Calculated mean nearest-neighbour distance and electron affinity of films that contain sulfur

The table below lists the mean nearest-neighbour distance and electron affinity of 10 films that contain sulfur, all calculated at the HSE06 level with VASP 6.6.1.

| crystal | crystal structure | film | mean nearest-neighbour distance (Å) | electron affinity (eV) |
|---|---|---|---|---|
| K2S3(100) | Cmc2_1 | 7.2 Å | 2.488 | 2.380 |
| MgS(11-20) | wurtzite | 14.1 Å | 2.410 | 2.655 |
| MgZn3Cd2S6(10-10) | P31m | 5.9 Å | 2.332 | 3.282 |
| AgPbAsS3(001) | P2_1/c | 3.6 Å | 2.389 | 3.293 |
| CdZnS2(110) | I-42d | 7.9 Å | 2.345 | 3.634 |
| Ga4CdSb4S(11-20) | R3m | 8.6 Å | 2.559 | 3.657 |
| Cu2SiSeS2(010) | Imm2 | 11.0 Å | 2.187 | 3.796 |
| ZnHgS2(11-20) | R3m | 7.9 Å | 2.348 | 4.110 |
| RhSbS(001) | P2_13 | 9.0 Å | 2.385 | 4.552 |
| SnS2(110) | I-42d | 6.1 Å | 2.423 | 5.029 |

One looks in vain here for a systematic link between the electron affinity and the mean nearest-neighbour distance. Of the crystals in the table, SnS2(110) has the largest electron affinity, at 5.029 eV, and K2S3(100) the smallest, at 2.380 eV.